# Films with (010) faces: calculated minimum direct gap and surface energy

Below are the calculated minimum direct gap and surface energy of 7 films with (010) faces. All values come from PBE calculations in SIESTA.

\begin{tabular}{lrrrr}
\hline
crystal & crystal structure & film & minimum direct gap (eV) & surface energy (J/m²) \\
\hline
TaNbO5(010) & P2\_1/m & 3.9 Å & 2.739 & 0.56 \\
La2ScInO6(010) & P2\_1/c & 11.5 Å & 2.727 & 1.14 \\
TiO2(010) & Pbca & 9.3 Å & 2.628 & 0.92 \\
Y2ScInN4(010) & Cm & 8.4 Å & 0.845 & 2.14 \\
Ta2O5(010) & Cmmm & 13.0 Å & 1.922 & 0.66 \\
ZrO2(010) & P2\_1/c & 13.1 Å & 2.337 & 2.28 \\
Sc3InN4(010) & C2/m & 8.1 Å & 0.435 & 2.45 \\
\hline
\end{tabular}

As a tendency, the minimum direct gap is smaller for the crystals with a higher surface energy. La2ScInO6(010) and Ta2O5(010) run against this tendency. The surface energy is 1.14 J/m² for La2ScInO6(010) and 0.66 J/m² for Ta2O5(010), but the minimum direct gap of La2ScInO6(010), 2.727 eV, is larger than that of Ta2O5(010), 1.922 eV. Crystals that contain indium, 3 in this table, reach a mean surface energy of 1.91 J/m². The remaining crystals have a mean of 1.10 J/m². In this set, TaNbO5(010) has the lowest surface energy, 0.56 J/m², and Sc3InN4(010) the highest, 2.45 J/m².